Table of density, mean nearest-neighbour distance and maximum atomic spin moment for crystals that contain manganese

For 14 crystals that contain manganese, the table gives the density, mean nearest-neighbour distance and maximum atomic spin moment as calculated with PBEsol in the unnamed code.

```
crystal        structure  density (g/cm³)  mean nearest-neighbour distance (Å)  max. spin moment of an atom (μB)
Mn3Fe         Cu3Au type              8.9                                2.441                               1.1
NbMnC               Pnc2              7.6                                2.046                               1.5
MnCrIr6Si8            R3             11.9                                2.380                               1.6
ThMn2Si2          I4/mmm              8.3                                2.499                               1.7
Sr2VMnO6          P4/mmm              5.7                                2.040                               2.4
Mn2P               P-62m              7.0                                2.292                               2.5
MnCo2WP2          Pmn2_1             10.2                                2.259                               2.5
Sr2Mn2ZnAs3         I4mm              5.6                                2.699                               2.7
Nb4MnS8         P6_3/mmc              5.1                                2.404                               3.0
Mn3Co2Ni          P4/mmm              8.3                                2.449                               3.1
TiMn3O6               R3              5.1                                1.917                               3.7
MnCd3S4             Pmm2              4.6                                2.440                               3.9
LiNbMnO4          P4_322              4.6                                1.927                               3.9
MgMnCu4Si2S8          Pm              3.7                                2.205                               4.1
```

- Crystals with a larger maximum atomic spin moment tend to have a lower density.
- Against this tendency, MnCo2WP2 has a larger maximum atomic spin moment than NbMnC (2.5 μB and 1.5 μB) and still a higher density (10.2 g/cm³ and 7.6 g/cm³).
- In the table, the highest density belongs to MnCrIr6Si8 (11.9 g/cm³) and the lowest density to MgMnCu4Si2S8 (3.7 g/cm³).

The calculations leave open whether all of these crystals can be made, and some of them exist only on paper.